**A table of crystals that contain barium with their effective electron mass, band gap and effective hole mass**

Let us work through a set of 15 crystals that contain barium. Their effective electron mass, band gap and effective hole mass were calculated with VASP at the PBE level and are listed below.

```
crystal,electron mass (mₑ),band gap (eV),hole mass (mₑ)
Ba2LaSbO6 (R-3),0.65,3.808,7.4
Ba4H3Cl4F (I-42m),0.59,3.772,1.5
Ba3Ta2CdO9 (P-3m1),0.95,3.497,1.4
Ba3CaNb2O9 (P6_3/mmc),1.12,3.222,2.5
BaCaWPbO6 (I-4),0.89,2.706,1.6
BaNbSbO6 (P312),0.64,2.408,2.0
Ba3SrO4 (Pm-3m),0.48,2.131,0.9
BaAl2SnO6 (R3),0.31,1.766,1.4
BaCu2O2 (I4_1/amd),0.37,1.434,1.0
BaAlGaTe4 (I222),0.27,0.910,0.3
BaHfMn2O6 (R3),2.70,0.743,2.3
Ba3AlAs3 (Cmce),0.69,0.709,0.8
Ba3CaH8 (Pm-3m),0.54,0.613,0.4
BaAg2SnS4 (I222),0.32,0.507,0.5
BaLiBi (P-62m),0.11,0.481,0.1
```

Now compare effective hole mass with effective electron mass. On the whole, the crystals with a larger effective hole mass are also the ones whose effective electron mass is larger. Compare BaAl2SnO6 and Ba3CaH8. BaAl2SnO6 has the larger effective hole mass, 1.4 mₑ against 0.4 mₑ. But its effective electron mass, 0.31 mₑ, is smaller than the 0.54 mₑ of Ba3CaH8. The effective electron mass ranges from 0.11 mₑ for BaLiBi up to 2.70 mₑ for BaHfMn2O6. Whether every crystal here can actually be made is not something these calculations show. Some of them are known only on paper.